# Density, maximum zone-centre phonon frequency without LO shift and effective electron mass of crystals of space group Cmcm that contain oxygen

The density, maximum zone-centre phonon frequency without LO shift and effective electron mass of 7 crystals of space group Cmcm that contain oxygen are given in the table. All of them were obtained from calculations with PBE in the unnamed code.

```
crystal  density (g/cm³)  max. phonon at Γ, no LO shift (cm⁻¹)  electron mass (mₑ)
CdSeO4               4.7                                   873                 0.4
AsPO4                3.7                                  1084                 0.6
LiH2ClO              1.7                                  3380                 0.5
WO3                  6.7                                   967                 0.4
NaHO                 1.9                                  3701                 0.5
Na2SO4               2.6                                  1145                 0.5
Ag2SiO3              5.2                                  1039                 0.6
```

The density ranges from 1.7 g/cm³ for LiH2ClO up to 6.7 g/cm³ for WO3. On the whole, the density goes down as the maximum zone-centre phonon frequency without LO shift goes up: where the maximum zone-centre phonon frequency without LO shift is higher, the density is mostly lower. An example that does not fit is WO3, whose maximum zone-centre phonon frequency without LO shift of 967 cm⁻¹ is higher than the 873 cm⁻¹ of CdSeO4, while its density, at 6.7 g/cm³, is higher than the 4.7 g/cm³ of CdSeO4.